This table holds calculated formation energy, lattice parameter a and density of 7 crystals of space group Imm2 that contain selenium. Method: LDA, program: SIESTA 5.4.2. Densities from LDA are usually slightly too high, because its volumes are slightly smaller than measured.

```
crystal	formation energy (eV/atom)	a (Å)	density (g/cm³)
TaW3Se8	-0.59	3.3081	9.507
Zn2PbTe2Se	-0.21	4.2669	5.994
Hg2PbTe2Se	-0.11	4.5572	7.284
W2Te3Se	-0.11	3.4424	9.866
WMo3Se8	-0.65	3.2690	7.704
Cd2PbTe2Se	-0.25	4.4808	6.084
Cd5TeSe2S2	-0.54	4.2619	5.555
```

Lattice parameter a ranges from 3.2690 Å for WMo3Se8 to 4.5572 Å for Hg2PbTe2Se. Where the lattice parameter a is larger, the formation energy is usually higher too. An exception: Cd2PbTe2Se has a larger lattice parameter a than W2Te3Se (4.4808 Å against 3.4424 Å), while its formation energy is lower (-0.25 eV/atom against -0.11 eV/atom). Split by whether they contain tungsten, the crystals give mean lattice parameter a values of 3.3398 Å (3 crystals) and 4.3917 Å (the rest).